Surface energy and mean nearest-neighbour distance for a set of films with (0001) faces

This table summarizes surface energy and mean nearest-neighbour distance of 9 films with (0001) faces, as computed at the PET-OMat-S level with UPET 0.3.1.

| crystal | crystal structure | film | surface energy (J/m²) | mean nearest-neighbour distance (Å) |
|---|---|---|---|---|
| Zn(0001) | hcp | 9.8 Å | 0.4 | 2.711 |
| AlGaO3(0001) | R-3 | 8.8 Å | 0.9 | 1.874 |
| Mn3Sn(0001) | P6_3/mmc | 6.4 Å | 1.4 | 2.587 |
| MgCuO3(0001) | R-3 | 18.2 Å | 0.7 | 1.948 |
| Fe4CoNi2(0001) | R-3m | 5.7 Å | 2.2 | 2.337 |
| SiO2(0001) | P3_221 | 7.3 Å | 2.2 | 1.592 |
| Ni(0001) | hcp | 8.2 Å | 2.0 | 2.460 |
| LiMg2(0001) | P6_3/mmc | 15.1 Å | 0.6 | 3.063 |
| Ga(0001) | R-3m | 18.4 Å | 0.7 | 2.651 |

Crystals with a larger mean nearest-neighbour distance tend to have a lower surface energy. An exception is Mn3Sn(0001), whose mean nearest-neighbour distance of 2.587 Å exceeds that of MgCuO3(0001) (1.948 Å), yet whose surface energy (1.4 J/m²) is higher than that of MgCuO3(0001) (0.7 J/m²). We find the smallest mean nearest-neighbour distance for SiO2(0001), 1.592 Å, and the largest for LiMg2(0001), 3.063 Å.